The table lists the volume per atom and formation energy of 13 crystals of four elements, calculated with SevenNet-l3i5 in SevenNet. Unlike the other columns, the mean atomic mass is obtained directly from the formula and not from the calculations.

```
crystal       structure  volume per atom (Å³)  mean atomic mass (u)  formation energy (eV/atom)
AgSbTeSe           P3m1                27.007                   109                       -0.11
Ga3In3Te5Se          Pm                28.190                   106                       -0.27
Zn2Hg2Te3S         Pmm2                30.411                   118                       -0.32
HgSnPb4Te6        P-3m1                33.968                   159                       -0.33
AlGa2InAs4           Cm                25.171                    73                       -0.35
AlGaIn2P4            Cm                23.527                    56                       -0.38
AlGa4As4P         I-4m2                23.091                    64                       -0.39
Al3InAs2P2         Pmm2                23.494                    51                       -0.48
Ni5Pt3Si5Ge3         Pm                13.896                    77                       -0.51
HfTiCN           P4/mmm                11.236                    63                       -1.33
Na2Nb2Se3O3          R3                18.546                    52                       -1.44
LaAl2BiO6         P-3m1                13.460                    50                       -2.51
Ba4ZrHf3O12       Im-3m                14.990                    68                       -3.34
```

Of the crystals listed, AgSbTeSe has the highest formation energy (-0.11 eV/atom) and Ba4ZrHf3O12 the lowest (-3.34 eV/atom). In general, the volume per atom is larger where the formation energy is higher. AgSbTeSe departs from this tendency: its formation energy is higher than that of HgSnPb4Te6 (-0.11 eV/atom against -0.33 eV/atom), yet its volume per atom is smaller (27.007 Å³ against 33.968 Å³). The mean formation energy is -2.43 eV/atom for the 3 crystals that contain oxygen and -0.45 eV/atom for the rest.